This table lists the maximum zone-centre phonon frequency without LO shift, longitudinal speed of sound and minimum optical phonon frequency of 10 crystals of three elements. All values were calculated with PBE in VASP 6.6.1.

```
crystal                   max. phonon at Γ, no LO shift (cm⁻¹)  longitudinal speed of sound (km/s)  min. optical phonon at Γ (cm⁻¹)
ZrHf3O8 (P1)                                               744                                6.07                           108.37
Li2PbO2 (C2/c)                                             744                                2.94                          -235.20
ScAlO3 (R32)                                               661                                9.29                           200.08
ZnPdO2 (Pmna)                                              596                                5.27                           -36.80
LiSc2Ga2 (P4/mbm)                                          392                                5.17                            80.15
KNiF3 (cubic perovskite)                                   376                                5.69                           127.61
WSiGe (Cmcm)                                               371                                6.14                           122.07
Mg4ZnS5 (C2/m)                                             312                                6.83                            78.75
CuAgCl2 (P3m1)                                             237                                3.18                            28.09
CsKI2 (P-3m1)                                              105                                2.13                            42.62
```

For ScAlO3 the longitudinal speed of sound is 9.29 km/s. No crystal in the table goes above that. For CsKI2 it is 2.13 km/s, and none goes below. Now compare minimum optical phonon frequency and longitudinal speed of sound. Crystals with a higher minimum optical phonon frequency mostly have a higher longitudinal speed of sound as well. This is a tendency, not a strict rule. The trend does not hold for every pair. Compare KNiF3 with Mg4ZnS5. The minimum optical phonon frequency of KNiF3 is 127.61 cm⁻¹, that of Mg4ZnS5 is 78.75 cm⁻¹. But the longitudinal speed of sound of KNiF3 is lower, at 5.69 km/s against 6.83 km/s. Another exception is CsKI2 compared with ZnPdO2. The minimum optical phonon frequency of CsKI2 is higher (42.62 cm⁻¹ vs. -36.80 cm⁻¹). Its longitudinal speed of sound, however, is lower (2.13 km/s vs. 5.27 km/s). Read the minus signs in this table with care. Each negative phonon frequency marks an imaginary frequency. So the structure, in this form, is not stable.